## Calculated density, formation energy and mean nearest-neighbour distance of crystals that contain oxygen

Listed below are 9 crystals that contain oxygen and their density, formation energy and mean nearest-neighbour distance, each computed in MACE 0.3.16 with MACE-MPA-0+D3(BJ).

| crystal | structure | density (g/cm³) | formation energy (eV/atom) | mean nearest-neighbour distance (Å) |
|---|---|---|---|---|
| Li2GeO3 | Cmc2_1 | 3.5 | −2.1806 | 1.815 |
| Ge2SnS2O4 | P1 | 4.1 | −1.2632 | 1.885 |
| NaLaZr2O6 | Fm-3m | 5.2 | −3.2168 | 2.239 |
| MgSn3O4 | P4mm | 5.2 | −1.7176 | 2.141 |
| ZnAlInO4 | R3m | 5.6 | −2.2383 | 1.958 |
| Cu2O | Pn-3m | 6.2 | −0.4014 | 1.839 |
| SrZrTiPbO6 | Pmm2 | 6.4 | −2.9912 | 2.068 |
| Ba4Zr3HfO12 | Im-3m | 6.6 | −3.5053 | 2.279 |
| La2CdSnO6 | P2_1/c | 7.0 | −2.6599 | 2.157 |

The smallest mean nearest-neighbour distance was calculated for Li2GeO3, 1.815 Å, whereas Ba4Zr3HfO12 reaches the largest mean nearest-neighbour distance in the set, 2.279 Å. An inverse relation between mean nearest-neighbour distance and formation energy is observed: a larger mean nearest-neighbour distance mostly goes with a lower formation energy. This does not hold for Ge2SnS2O4 compared with Li2GeO3. With a larger mean nearest-neighbour distance, 1.885 Å versus 1.815 Å, Ge2SnS2O4 nonetheless has a higher formation energy, −1.2632 eV/atom versus −2.1806 eV/atom.